Table of minimum optical phonon frequency, mean nearest-neighbour distance and maximum zone-centre phonon frequency without LO shift for crystals with the Heusler structure

The following data cover 14 crystals with the Heusler structure. Their minimum optical phonon frequency, mean nearest-neighbour distance and maximum zone-centre phonon frequency without LO shift were calculated with PBEsol, using VASP.

```
crystal  min. optical phonon at Γ (cm⁻¹)  mean nearest-neighbour distance (Å)  max. phonon at Γ, no LO shift (cm⁻¹)
MgZn2Ag                           124.26                                2.736                                247.01
Zr2ZnPd                            78.72                                2.866                                182.60
Li2InCd                            88.06                                2.851                                326.08
LiGa2Pd                           147.40                                2.635                                357.57
MnNi2Hg                           167.61                                2.586                                226.66
VGaFe2                            217.21                                2.444                                305.37
NbGaFe2                           219.39                                2.530                                279.80
CsNa2P                             81.89                                3.255                                141.44
LiGa2Ni                           166.42                                2.523                                428.45
ZnNi2C                           −259.51                                2.332                                283.12
BePt2Ge                            90.91                                2.595                                253.64
AlCu2Ru                           185.32                                2.536                                277.13
CuAgPd2                           144.37                                2.654                                206.02
Be2CoNi                           289.24                                2.226                                528.18
```

The maximum zone-centre phonon frequencies without LO shift and mean nearest-neighbour distances broadly run in opposite directions: crystals with a higher maximum zone-centre phonon frequency without LO shift mostly show a smaller mean nearest-neighbour distance. One departure from the tendency involves Li2InCd and MnNi2Hg. Although Li2InCd has the higher maximum zone-centre phonon frequency without LO shift of the two, at 326.08 cm⁻¹ against 226.66 cm⁻¹, its mean nearest-neighbour distance of 2.851 Å is larger than the 2.586 Å of MnNi2Hg. Frequencies listed as negative in the table are imaginary. Where they occur, the structure is not stable in the form given.